## Table of minimum direct gaps for crystals of three elements

This table holds calculated minimum direct gaps for 9 crystals of three elements. The method is GLLB-SC, and the program is GPAW. The geometries come from an earlier relaxation with r2SCAN, not from the method used for the values. The mean atomic mass is read off the formula. It is not an output of the calculations.

| crystal | structure | mean atomic mass (u) | minimum direct gap (eV) |
|---|---|---|---|
| Mg5ZnO6 | P31m | 23.57 | 6.095 |
| Na2GeO3 | Cmc2_1 | 27.77 | 6.732 |
| TiRuTe | half-Heusler | 92.18 | 1.629 |
| CsSnI3 | cubic perovskite | 126.46 | 0.791 |
| Al2Ga3As5 | Imm2 | 63.77 | 1.821 |
| Si7SnC8 | P3m1 | 25.71 | 3.207 |
| MgHfSe3 | R-3 | 87.94 | 2.850 |
| In6WO12 | R-3 | 56.04 | 4.129 |
| Si2GeC3 | P6_3mc | 27.47 | 4.273 |

Crystals with a larger minimum direct gap mostly have a lower mean atomic mass. Si7SnC8 and Na2GeO3 are one counterexample. The minimum direct gap of Na2GeO3 (6.732 eV) is larger than that of Si7SnC8 (3.207 eV), but the mean atomic mass of Na2GeO3 (27.77 u) is higher than that of Si7SnC8 (25.71 u). The minimum direct gap ranges from 0.791 eV for CsSnI3 up to 6.732 eV for Na2GeO3. Averaged over the 3 crystals that contain oxygen, the minimum direct gap is 5.652 eV. Over the remaining ones it is 2.429 eV.